For 9 crystals of space group Immm that contain nitrogen, the table lists band gaps. These are calculated values, obtained with WC in Quantum ESPRESSO. The crystal structures themselves come from an earlier relaxation with PBEsol. The mean atomic mass isn't a calculated result, of course: it follows directly from the formula.

<table>
<tr><th>crystal</th><th>mean atomic mass (u)</th><th>band gap (eV)</th></tr>
<tr><td>Al2BN3</td><td>18</td><td>2.443</td></tr>
<tr><td>ScAl2N3</td><td>23</td><td>1.319</td></tr>
<tr><td>Al2GaN3</td><td>28</td><td>2.647</td></tr>
<tr><td>Ti3CN2</td><td>31</td><td>0.000</td></tr>
<tr><td>Al2InN3</td><td>35</td><td>2.485</td></tr>
<tr><td>Sc2InN3</td><td>41</td><td>1.101</td></tr>
<tr><td>ScZr2N3</td><td>45</td><td>0.000</td></tr>
<tr><td>InBi2N3</td><td>96</td><td>0.000</td></tr>
<tr><td>Hf3CN2</td><td>96</td><td>0.000</td></tr>
</table>

The 4 crystals that contain aluminium have a mean band gap of 2.224 eV, compared with 0.220 eV for the rest. Broadly, the higher the mean atomic mass, the smaller the band gap, though the rule is not strict.

Take Al2GaN3 and Al2BN3, which do not fit: the mean atomic mass of Al2GaN3 is higher (28 u, against 18 u for Al2BN3), whilst its band gap is larger (2.647 eV, against 2.443 eV). Comparing Al2InN3 with ScAl2N3 turns up another exception. The mean atomic mass of Al2InN3 is higher at 35 u, against 23 u for ScAl2N3, whereas its band gap is larger, at 2.485 eV against 1.319 eV. With WC, calculated band gaps usually fall short of the measured ones.